For 8 crystals of four elements, the table gives degree of spin polarisation near the Fermi level and formation energy as calculated with PBE in GPAW 26.7.0.

| crystal | degree of spin polarisation (%) | formation energy (eV/atom) |
|---|---|---|
| SrCaV2O6 (P4/mmm) | 12 | -2.68 |
| Ba2TaRuO6 (Fm-3m) | 88 | -2.43 |
| Ti2ZnCuO6 (R3) | 100 | -2.11 |
| Al2TlCuO4 (P-6m2) | 42 | -1.95 |
| K2OsBrCl5 (I4mm) | 100 | -1.17 |
| CeTi2Sn2Sb (P4mm) | 53 | -0.26 |
| MnFeNi4Pt2 (P-4m2) | 33 | -0.20 |
| MnFe4Co2Ni3 (P4mm) | 12 | 0.00 |

Of the crystals in the table, MnFe4Co2Ni3 has the highest formation energy, 0.00 eV/atom, and SrCaV2O6 the lowest formation energy, -2.68 eV/atom. Comparing the formation energy with the degree of spin polarisation near the Fermi level row by row gives no clear pattern.